# Crystals that contain tantalum: bulk modulus, electron mean free path at 300 K and longitudinal speed of sound

The bulk modulus, electron mean free path at 300 K and longitudinal speed of sound of 9 crystals that contain tantalum are shown below. They were computed with the unnamed code at the PBEsol level.

```
crystal             bulk modulus (GPa)  electron mean free path at 300 K (nm)  longitudinal speed of sound (km/s)
Ta3MoN2 (P3m1)                     286                                   2.94                               5.561
TaW (Cmmm)                         262                                  11.38                               4.494
TiTaCu2 (Pmmm)                     167                                   3.77                               4.798
Ta2NbCN2 (Amm2)                    310                                   9.35                               6.739
TaAl2W5 (P-4m2)                    255                                   7.98                               5.368
Ta5V (Cmmm)                        205                                   2.68                               4.311
HfTaNb2C4 (P4/mmm)                 309                                   4.96                               7.422
HfTaC2 (P4/mmm)                    297                                   6.98                               6.496
Ta3NbN2 (P3m1)                     276                                   7.05                               5.685
```

Ta2NbCN2 has the highest bulk modulus in the table (310 GPa). The lowest belongs to TiTaCu2 (167 GPa). The bulk modulus and the longitudinal speed of sound tend to rise together. A higher bulk modulus usually goes with a higher longitudinal speed of sound.

Ta3MoN2 goes against this tendency when set beside Ta3NbN2. Its bulk modulus is higher (286 GPa against 276 GPa). Its longitudinal speed of sound is lower (5.561 km/s against 5.685 km/s). The table holds 3 crystals that contain carbon. The mean bulk modulus is 305 GPa for these and 242 GPa for the rest.